The mean nearest-neighbour distance, transverse speed of sound, bulk modulus and Poisson's ratio below were calculated for 9 crystals that contain germanium with PBEsol, using the unnamed plane-wave code. Some of these crystals exist only on paper, and calculations like these do not show which can be made.

| crystal | mean nearest-neighbour distance (Å) | transverse speed of sound (km/s) | bulk modulus (GPa) | Poisson's ratio |
|---|---|---|---|---|
| Zn4SiGeO8 (I-4) | 1.776 | 2.868 | 130.30 | 0.358 |
| ThGeO4 (I4_1/amd) | 1.861 | 2.764 | 166.16 | 0.352 |
| Mg3Si2GeP3N3 (P31m) | 1.954 | 3.834 | 87.20 | 0.290 |
| Si7Ge (Pmm2) | 2.356 | 4.688 | 90.77 | 0.228 |
| Zn2Ge2Sb3P (C2) | 2.452 | 2.447 | 58.08 | 0.264 |
| NiGe2 (fluorite) | 2.454 | 2.169 | 124.21 | 0.371 |
| ZrNiGe (half-Heusler) | 2.520 | 3.397 | 152.09 | 0.261 |
| WGe2 (I4/mmm) | 2.675 | 3.458 | 191.42 | 0.196 |
| Ge3Se2S (Immm) | 2.717 | 3.034 | 67.88 | 0.203 |

- The largest mean nearest-neighbour distance belongs to Ge3Se2S (2.717 Å), the smallest to Zn4SiGeO8 (1.776 Å).
- As mean nearest-neighbour distance rises, Poisson's ratio mostly falls.
- NiGe2 and Mg3Si2GeP3N3 break the pattern. The mean nearest-neighbour distance of NiGe2 is larger (2.454 Å against 1.954 Å), but its Poisson's ratio is higher (0.371 against 0.290).
- With almost equal mean nearest-neighbour distances, 2.452 Å and 2.454 Å, Zn2Ge2Sb3P and NiGe2 still differ clearly in Poisson's ratio: 0.264 against 0.371.